Effective electron mass, formation energy and band gap of crystals of space group Cm

We calculated the effective electron mass, formation energy and band gap of 6 crystals of space group Cm with r2SCAN, running the calculations in GPAW 26.7.0. The table gathers the results. The mean atomic mass in the table is not a result of the calculations. It follows directly from the chemical formula.

```
crystal      mean atomic mass (u)  electron mass (mₑ)  formation energy (eV/atom)  band gap (eV)
Al3B5N8                     15.44               0.402                      −1.076          3.867
Al5InN6                     27.81               0.302                      −1.305          3.193
MgZn2CdSeS3                 55.33               0.194                      −1.067          2.294
Mg4IBr7                     65.29               0.310                      −1.729          3.715
Zn2BeHg3S6                  77.83               0.134                      −0.585          0.961
Ga3In2As5                   81.34               0.031                      −0.418          0.457
```

For band gap, the table runs from 0.457 eV for Ga3In2As5 up to 3.867 eV for Al3B5N8. Ranking the table by band gap gives the same sequence as ranking it by effective electron mass, with no crystal out of place.